Ionisation energy and minimum direct gap in a set of films with (11-20) faces

The table gives calculated ionisation energy and minimum direct gap for 11 films with (11-20) faces. The calculations were done in VASP 6.6.1 at the SCAN level. All crystal structures come from an earlier relaxation with PBEsol.

```
crystal           crystal structure                   film  ionisation energy (eV)  minimum direct gap (eV)
Al4C3(11-20)                   R-3m                  8.3 Å                   4.924                     1.38
Sc3AlN4(11-20)                 R-3m                  7.8 Å                   3.454                     0.53
AlGa3AsP3(11-20)                R3m                  9.7 Å                   5.523                     1.54
Al2SbAs(11-20)                  R3m                 10.5 Å                   5.181                     1.17
MgGeN2(11-20)                  P3m1                  8.0 Å                   5.130                     1.03
LiInAsCl(11-20)                 R3m                  6.3 Å                   5.250                     1.33
CdZnS2(11-20)                     –  8 Å, S at the surface                   6.406                     2.62
GeTe(11-20)                     R3m                 10.4 Å                   4.841                     0.61
GaInAs2(11-20)                  R3m                  8.3 Å                   5.129                     1.25
CdTe(11-20)                wurtzite                 11.5 Å                   5.547                     1.80
Ga2CuAgO4(11-20)              P-6m2                  4.5 Å                   4.749                     0.59
```

Most of the time, the crystals whose minimum direct gap is larger are also the ones whose ionisation energy is higher. Al4C3(11-20) and Al2SbAs(11-20) depart from this pattern. The minimum direct gap is larger for Al4C3(11-20) (1.38 eV) than for Al2SbAs(11-20) (1.17 eV), yet the ionisation energy of Al4C3(11-20), at 4.924 eV, is lower than the 5.181 eV found for Al2SbAs(11-20). The ionisation energy ranges from 3.454 eV for Sc3AlN4(11-20) up to 6.406 eV for CdZnS2(11-20).